The table below lists bulk modulus and density for 11 elemental crystals, calculated with PBE+D3 in CP2K.

| crystal | bulk modulus (GPa) | density (g/cm³) |
|---|---|---|
| Se (P3_121) | 20 | 5.1 |
| In (I4/mmm) | 39 | 7.1 |
| Sn (I4/mmm) | 48 | 7.1 |
| Te (P4/mmm) | 57 | 6.6 |
| Ge (diamond) | 58 | 5.1 |
| Se (Pm-3m) | 78 | 5.9 |
| As (Pm-3m) | 81 | 6.2 |
| As (C2/m) | 81 | 6.2 |
| As (bcc) | 84 | 6.7 |
| Al (fcc) | 84 | 2.8 |
| Au (fcc) | 159 | 19.1 |

The data show no consistent pattern between bulk modulus and density. At the top of the density range is Au with 19.1 g/cm³. At the bottom is Al with 2.8 g/cm³.